This table covers 8 crystals that contain oxygen. Its columns show the density and effective electron mass. Each value is the result of a calculation with PBEsol, done in GPAW 26.7.0.

| crystal | structure | density (g/cm³) | electron mass (mₑ) |
|---|---|---|---|
| BaAl2SnO6 | I-42m | 6.1 | 0.2 |
| RbNaI2O8 | R-3m | 3.8 | 0.6 |
| ZrHfSn2O6 | Pmm2 | 7.1 | 0.3 |
| HfCdB2O6 | R-3 | 6.3 | 0.6 |
| KCdHCO3 | P-6m2 | 3.8 | 0.3 |
| SrCaSn2O6 | P4/mmm | 5.8 | 0.2 |
| CrAgMoBiO8 | I-4 | 6.5 | 1.7 |
| HfGeO4 | P2_1/c | 8.0 | 0.4 |

3 crystals in the table contain hafnium. Their mean density is 7.1 g/cm³. For the rest, it is 5.2 g/cm³. Does the effective electron mass follow the density here? Not in any clear way.